Table of density and volume per atom, crystals of space group Pmm2

For 13 crystals of space group Pmm2, the density and volume per atom were calculated with PBE+D3 in CP2K 2026.2. The values are given below. The mean atomic mass requires no calculation beyond the formula.

```
crystal       density (g/cm³)  mean atomic mass (u)  volume per atom (Å³)
GaIn5Bi5P                8.16                143.31                29.168
Hg4Te2SeS                7.68                146.07                31.576
In4B4Bi5As3              7.12                110.76                25.841
Al2In4As3N3              5.50                 65.00                19.634
GaIn3SbAs3               5.41                 95.09                29.162
KTlSeO                   5.01                 84.61                28.021
AlGaIn2As4               4.98                 78.25                26.116
AlInSbAs                 4.81                 84.62                29.220
AlGaIn2As3P              4.77                 72.76                25.332
AlGaIn2As2P2             4.54                 67.27                24.591
AlInSbP                  4.44                 73.63                27.563
AlGaIn2AsP3              4.30                 61.77                23.858
AlInAsP                  4.21                 61.92                24.400
```

The mean atomic mass and the volume per atom tend to increase together. An exception is In4B4Bi5As3: its mean atomic mass is higher than that of KTlSeO (110.76 u against 84.61 u), yet its volume per atom is smaller (25.841 Å³ against 28.021 Å³). A mean volume per atom of 25.350 Å³ is found for the 9 crystals that contain arsenic, against 29.082 Å³ for the rest.